The 9 crystals that contain tellurium in this table are compared by elastic constant C44, static permittivity and band gap. The calculations used LDA and were run in VASP 6.6.1. The mean atomic masses are determined by the formulas, not by the calculations. LDA usually underestimates band gaps compared with measurement.

```
crystal   structure  C44 (GPa)  static relative permittivity  band gap (eV)  mean atomic mass (u)
BaLiTeF      P4/nmm      33.72                            11          2.496                  72.7
RbYTe2         R-3m      23.85                            13          1.022                 107.4
CsYTe2         R-3m      23.82                            13          0.961                 119.3
ZnTe       wurtzite      20.87                            11          1.325                  96.5
Rb2TeCl6      Fm-3m      12.34                             8          2.189                  56.8
Mg3Te2Se       P3m1      10.91                             8          1.796                  67.8
MgTe       wurtzite      10.09                             8          2.434                  76.0
KNaTe        P4/nmm       9.93                             8          2.019                  63.2
Cs4WTeO6         P3       3.10                             8          2.133                  78.3
```

No crystal in the table exceeds the elastic constant C44 of BaLiTeF, which is 33.72 GPa, and none falls below that of Cs4WTeO6, which is 3.10 GPa. In most of the table, where the static permittivity is higher, the elastic constant C44 is higher as well. CsYTe2 and BaLiTeF run against this tendency. Although the static permittivity of CsYTe2 is higher, 13 as against 11, its elastic constant C44 (23.82 GPa) is lower than that of BaLiTeF (33.72 GPa).